## Volume per atom, formation energy and density of crystals that contain magnesium

I calculated the volume per atom, formation energy and density of 8 crystals that contain magnesium with SevenNet-0+D3(BJ). The program used was SevenNet 0.13.0. The results are collected in the table.

| crystal | volume per atom (Å³) | formation energy (eV/atom) | density (g/cm³) |
|---|---|---|---|
| Mg2ZrSiO6 (R3) | 10.062 | -2.9452 | 4.4 |
| Mg2SiO4 (Pnma) | 10.393 | -2.9408 | 3.2 |
| MgZn2O3 (Cmc2_1) | 12.079 | -1.9016 | 4.7 |
| BaNa2MgP2O8 (P-3m1) | 12.323 | -2.6944 | 3.8 |
| MgIn4CdO8 (F-43m) | 13.660 | -1.7530 | 6.3 |
| MgSnO2 (Cm) | 17.036 | -1.8567 | 4.3 |
| Mg2Zn3Cd2S7 (R3m) | 21.818 | -0.9743 | 3.8 |
| Mg2PBr (R3m) | 25.723 | -0.8406 | 2.6 |

The table spans values of the formation energy from -2.9452 eV/atom to -0.8406 eV/atom. The top value is found for Mg2PBr. The bottom value is found for Mg2ZrSiO6. When the formation energy is higher, the volume per atom is usually larger too. The trend does not hold for MgZn2O3 and BaNa2MgP2O8. MgZn2O3 has a formation energy of -1.9016 eV/atom, while BaNa2MgP2O8 has -2.6944 eV/atom. However, MgZn2O3 has a volume per atom of 12.079 Å³, which is smaller than the 12.323 Å³ of BaNa2MgP2O8.